### A table of densities of states near the Fermi level for crystals of two elements

I calculated the densities of states near the Fermi level of 9 crystals of two elements with PBE. The program used was FLEUR MaX-R8.1. The results are collected in the table. The mean atomic mass follows from the formula alone. No calculation was needed for it.

```
crystal              DOS within 0.2 eV of the Fermi level (states/eV per atom)  mean atomic mass (u)
Mn2O3 (R-3c)                                                              0.49                    32
WC (WC type)                                                              0.15                    98
LaSc2 (cubic Laves)                                                       3.68                    76
Zr3C (P6_322)                                                             0.97                    71
WC (zinc blende)                                                          0.53                    98
RuSi2 (fluorite)                                                          0.77                    52
Si3Sn (Pmma)                                                              0.15                    51
Hf2Nb (P-3m1)                                                             0.96                   150
Fe2O3 (R-3c)                                                              0.79                    32
```

There is no obvious pattern linking the mean atomic mass to the density of states near the Fermi level in these data.